## Calculated transverse speed of sound, bulk modulus, volume per atom and longitudinal speed of sound for crystals that contain nitrogen

I calculated the transverse speed of sound, bulk modulus, volume per atom and longitudinal speed of sound of 12 crystals that contain nitrogen with SevenNet-0, using SevenNet, and the table lists the results.

| crystal | transverse speed of sound (km/s) | bulk modulus (GPa) | volume per atom (Å³) | longitudinal speed of sound (km/s) |
|---|---|---|---|---|
| TaCd2N3 (C2/m) | 1.6 | 112.45 | 13.0 | 3.9 |
| GeSn2N4 (Pm) | 2.6 | 93.97 | 15.7 | 5.1 |
| Ge2N2O (Cmc2_1) | 3.5 | 71.32 | 14.3 | 5.7 |
| Hf2Nb3N5 (I4/mmm) | 3.1 | 291.25 | 11.4 | 6.4 |
| TiTa2N3 (Amm2) | 3.6 | 319.48 | 10.7 | 6.7 |
| ZrInCN (P4/mmm) | 3.7 | 207.41 | 12.9 | 6.8 |
| TaNb5N6 (P-6m2) | 3.1 | 309.80 | 10.9 | 6.8 |
| ZrHfTiN3 (Imm2) | 3.5 | 284.93 | 11.3 | 7.0 |
| YAl2InN4 (C2/m) | 3.7 | 192.11 | 11.3 | 7.2 |
| Nb3Mo2CN4 (Amm2) | 3.9 | 296.49 | 10.9 | 7.5 |
| TiSiN2O (Cc) | 3.8 | 109.33 | 14.5 | 7.7 |
| Ti4TaN5 (Immm) | 4.0 | 300.08 | 9.9 | 7.9 |

Where one crystal has a larger volume per atom than another, its bulk modulus is usually lower. The tendency does not hold for Hf2Nb3N5 and YAl2InN4: with 11.4 Å³ the volume per atom of Hf2Nb3N5 is larger than the 11.3 Å³ of YAl2InN4, while the bulk modulus of Hf2Nb3N5, 291.25 GPa, is higher than that of YAl2InN4, 192.11 GPa. Averaged over the 3 crystals that contain niobium, the bulk modulus comes to 299.18 GPa, against 187.90 GPa for the rest. I find the highest bulk modulus for TiTa2N3 and the lowest for Ge2N2O, at 319.48 GPa and 71.32 GPa respectively.